The values below were calculated, not measured. They cover distance to the site's neighbours and change in volume per atom for 10 germanium-doped crystals and were obtained with PET-OMat-S in UPET.

```
crystal     crystal structure                      defect  mean distance to neighbours (Å)  change in volume (%)
B2PN                      R3m  Ge-doped, cell of 52 atoms                           1.8599                  2.90
Na3BP2                 P2_1/c  Ge-doped, cell of 24 atoms                           1.9409                  1.66
ZnCu2SiSe4             Pmn2_1  Ge-doped, cell of 32 atoms                           2.4341                  0.85
AlIn2As3                 Imm2  Ge-doped, cell of 30 atoms                           2.5204                  0.66
ScGa2InO6               P-3m1  Ge-doped, cell of 30 atoms                           1.8882                  0.51
GaAlN2                 Pmn2_1  Ge-doped, cell of 32 atoms                           1.9028                 -0.30
AlFe3                   Fm-3m  Ge-doped, cell of 32 atoms                           2.4595                 -0.34
SnS2                    Fd-3m  Ge-doped, cell of 48 atoms                           2.4662                 -0.99
AlInSbP                   R3m  Ge-doped, cell of 28 atoms                           2.5168                 -1.48
Cu3Sn                P6_3/mmc  Ge-doped, cell of 24 atoms                           2.6816                 -1.83
```

The distance to the site's neighbours ranged from 1.8599 Å for Ge-doped B2PN to 2.6816 Å for Ge-doped Cu3Sn. Where the distance to the site's neighbours was larger, the change in volume per atom was mostly smaller. Against this tendency, Ge-doped AlIn2As3 had a larger distance to the site's neighbours than Ge-doped AlFe3 (2.5204 Å and 2.4595 Å) but a larger change in volume per atom (0.66 % and -0.34 %). The distance to the site's neighbours was almost equal for Ge-doped B2PN and Ge-doped ScGa2InO6, at 1.8599 Å and 1.8882 Å, while the change in volume per atom differed clearly, at 2.90 % and 0.51 %.